## Change in volume per atom, distance to the site's neighbours, gap between filled and empty levels and maximum atomic spin moment of point defects in crystals that contain tantalum

The table below lists the change in volume per atom, distance to the site's neighbours, gap between filled and empty levels and maximum atomic spin moment of 6 point defects in crystals that contain tantalum, all calculated with PBE in Quantum ESPRESSO 7.5.

```
crystal    crystal structure                     defect  change in volume (%)  mean distance to neighbours (Å)  gap between filled and empty levels (eV)  max. spin moment of an atom (μB)
Ba2ScTaO6               Amm2                    16.7% P                 19.91                            2.562                                      0.00                             0.390
Ta2Pb2O7               Fd-3m  N-doped, cell of 44 atoms                 −0.11                            2.308                                      0.00                             0.423
Ta2NbVO10                 Pm                       5% N                  0.39                            2.015                                      0.05                             0.515
YTaO4                   P2/c                    12.5% N                  1.24                            2.001                                      0.19                             0.491
LaTaO4                Cmc2_1  N-doped, cell of 24 atoms                 −0.20                            2.068                                      0.45                             0.566
Y2TaNbO8                  C2                    6.25% N                  0.59                            1.975                                      0.69                             0.518
```

Gap between filled and empty levels and maximum atomic spin moment tend to move together here. The crystals with a larger gap between filled and empty levels mostly show a larger maximum atomic spin moment. Compare YTaO4 with 12.5% N and Ta2NbVO10 with 5% N: YTaO4 with 12.5% N has a gap between filled and empty levels of 0.19 eV and Ta2NbVO10 with 5% N one of 0.05 eV, so YTaO4 with 12.5% N has the larger gap between filled and empty levels. Its maximum atomic spin moment is smaller, though: 0.491 μB for YTaO4 with 12.5% N, 0.515 μB for Ta2NbVO10 with 5% N.